# Crystals of space group F-43m compared by maximum zone-centre phonon frequencies without LO shift

For 12 crystals of space group F-43m we calculated maximum zone-centre phonon frequencies without LO shift with SevenNet-l3i5, using SevenNet 0.13.0, and collected the results in the table. Unlike the other columns, the mean atomic mass comes from the formula and was not calculated. These results do not show that each crystal can be made. Some of them exist only on paper.

| crystal | mean atomic mass (u) | max. phonon at Γ, no LO shift (cm⁻¹) |
|---|---|---|
| HfTaW4 | 182 | 249.04 |
| GdCdHgPt | 166 | 105.60 |
| SrScIr4 | 150 | 184.11 |
| TaNb2W | 138 | 186.66 |
| Cu2AuPt | 130 | 145.18 |
| TiZnGaIr | 94 | 236.87 |
| HfCo4Mo | 85 | 344.22 |
| TiNbCo4 | 63 | 321.19 |
| BaLiLuTeO6 | 54 | 720.35 |
| CsRbTiCl6 | 53 | 313.27 |
| HfGeO4 | 53 | 984.78 |
| BaSrTiNbO6 | 46 | 673.45 |

- The mean atomic mass and the maximum zone-centre phonon frequency without LO shift tend to move in opposite directions: a higher mean atomic mass usually comes with a lower maximum zone-centre phonon frequency without LO shift.
- The tendency does not hold for HfTaW4 and Cu2AuPt. The mean atomic mass of HfTaW4 is higher, at 182 u against 130 u, but its maximum zone-centre phonon frequency without LO shift is higher: 249.04 cm⁻¹ against 145.18 cm⁻¹.
- Of all entries, HfGeO4 has the highest maximum zone-centre phonon frequency without LO shift (984.78 cm⁻¹) and GdCdHgPt the lowest maximum zone-centre phonon frequency without LO shift (105.60 cm⁻¹).
- For BaLiLuTeO6 and CsRbTiCl6 the mean atomic mass is almost the same, 54 u and 53 u, but the maximum zone-centre phonon frequencies without LO shift differ clearly, at 720.35 cm⁻¹ and 313.27 cm⁻¹.
- Averaged over the 3 crystals that contain oxygen, the maximum zone-centre phonon frequency without LO shift is 792.86 cm⁻¹, against 231.79 cm⁻¹ for the rest.